The following table gives calculated values for 10 crystals that contain selenium: the effective electron mass and effective hole mass, obtained with PBEsol+D3(BJ) in GPAW 26.7.0. The structures used here come from an earlier relaxation with r2SCAN+D3(BJ). The mean atomic mass is simply worked out from the formula, not obtained from the calculations.

| crystal | structure | electron mass (mₑ) | hole mass (mₑ) | mean atomic mass (u) |
|---|---|---|---|---|
| Al2TeSe | P-6m2 | 0.52 | 0.4 | 65.1 |
| Al8Te2Se3S3 | Cm | 0.45 | 0.7 | 50.3 |
| SiSeS | P3m1 | 0.35 | 0.5 | 46.4 |
| Sn3Se4S2 | P3m1 | 0.34 | 0.6 | 81.8 |
| GeSn2Se5S | Cm | 0.34 | 0.9 | 81.9 |
| GaSe | C2/m | 0.27 | 0.3 | 74.3 |
| Ga8Te2Se3S3 | Cm | 0.16 | 0.3 | 71.6 |
| Ga3InSe4 | P2_1/m | 0.10 | 0.2 | 80.0 |
| In4Se3S | P3m1 | 0.09 | 0.2 | 91.0 |
| In4Se3S | P-3m1 | 0.09 | 0.1 | 91.0 |

As a tendency, a larger effective hole mass goes with a larger effective electron mass. A few crystals may depart from it. Not every pair follows the tendency. GeSn2Se5S has the larger effective hole mass (0.9 mₑ, compared with 0.4 mₑ for Al2TeSe), yet its effective electron mass is smaller (0.34 mₑ, compared with 0.52 mₑ). If we take only the 3 crystals that contain indium, the mean effective hole mass is 0.2 mₑ. The crystals outside this group give a mean of 0.5 mₑ.